Here 13 crystals of space group P4/mmm are listed with shear modulus and volume per atom. These values were calculated in GPAW with PBE.

```
crystal,shear modulus (GPa),volume per atom (Å³)
Sc2PBrCl2,34.23,23.9
Mg4SiSn,32.46,23.7
Mg4SiGe,42.05,21.7
Na2BrF,14.92,21.5
Li2BrCl,18.09,19.1
TaNbSi2,64.43,17.1
AgPd,38.80,16.4
Ba2ZrSnO6,91.11,14.8
Ga2Co,55.72,14.7
TaCo2Rh,139.21,13.0
KNaTa2O6,114.75,12.9
TiGe2SnO6,74.86,12.5
TiVC2,200.68,9.6
```

The shear modulus ranges from 14.92 GPa for Na2BrF to 200.68 GPa for TiVC2. Where the volume per atom is larger, the shear modulus is usually lower.

Compare Sc2PBrCl2 with Na2BrF. The volume per atom of Sc2PBrCl2 is larger: 23.9 Å³ against 21.5 Å³. The shear modulus of Sc2PBrCl2 is higher: 34.23 GPa against 14.92 GPa. Crystals that contain bromine number 3. Their shear modulus averages 22.41 GPa. The rest average 85.41 GPa. With PBE, calculated volumes are usually slightly larger than experiment. This makes the densities slightly too low. Calculations of this kind do not show whether all of these crystals can be made. Some of them exist only on paper.